We calculated distance to the site's neighbours and change in volume per atom for 9 point defects in crystals that contain selenium with CHGNet 0.3.0+D3(BJ), running the chgnet package. The values follow.

```
crystal	crystal structure	defect	mean distance to neighbours (Å)	change in volume (%)
ZrSe2	CdI2 type	5.56% Sb	3.051	-3.3
InSe	R3m	Pd-doped, cell of 28 atoms	2.510	-2.0
WSeS	P-3m1	12.5% P	2.439	-0.7
ZrHfSeS3	P3m1	Bi-doped, cell of 24 atoms	2.910	-0.5
Sn4Se5S3	Cm	P-doped, cell of 24 atoms	2.590	0.0
Mo2SeS3	Imm2	W-doped, cell of 24 atoms	2.478	0.2
Mo3TeSe4S	Cm	Sb-doped, cell of 27 atoms	2.736	0.3
W3MoSe8	Pmm2	12.5% Br	2.618	1.3
Sn2SeS3	Cm	16.7% Cl	2.777	1.7
```

Sn2SeS3 with 16.7% Cl has the largest change in volume per atom in the table, 1.7 %. The smallest belongs to ZrSe2 with 5.56% Sb, with -3.3 %. Knowing the change in volume per atom of a crystal here says little about its distance to the site's neighbours. For the 6 crystals that contain sulfur, the change in volume per atom averages 0.2 %. The remaining crystals average -1.3 %.